### Films with (100) faces, computed minimum direct gap and mean nearest-neighbour distance

Calculated minimum direct gap and mean nearest-neighbour distance for 10 films with (100) faces follow. Method: PBE, program: Quantum ESPRESSO.

```
crystal        crystal structure    film  minimum direct gap (eV)  mean nearest-neighbour distance (Å)
SiO2(100)               P4_12_12   7.6 Å                     5.62                                 1.63
SrAgSeF(100)              P4/nmm   6.3 Å                     0.57                                 2.52
K4I2O(100)                I4/mmm   5.4 Å                     1.36                                 2.84
Si5Ge2C(100)                 I-4  13.2 Å                     0.47                                 2.13
TiSiO4(100)               Pmn2_1   8.5 Å                     2.19                                 1.74
Cs2S3(100)                Cmc2_1   3.9 Å                     1.58                                 2.56
SnO2(100)                 rutile   9.7 Å                     1.42                                 2.06
TiGeO4(100)              P-42_1m   9.1 Å                     2.10                                 1.86
GeO2(100)                   Pbcn   4.4 Å                     2.14                                 1.77
LiAg3Cl4(100)               C2/m  19.1 Å                     1.62                                 2.62
```

A larger mean nearest-neighbour distance generally goes with a smaller minimum direct gap, though not in every case. LiAg3Cl4(100) and Si5Ge2C(100) break the pattern. Mean nearest-neighbour distance: 2.62 Å for LiAg3Cl4(100), 2.13 Å for Si5Ge2C(100). Minimum direct gap: 1.62 eV for LiAg3Cl4(100), 0.47 eV for Si5Ge2C(100), so the minimum direct gap of LiAg3Cl4(100) is larger. Mean nearest-neighbour distance is largest for K4I2O(100), at 2.84 Å, and smallest for SiO2(100), at 1.63 Å.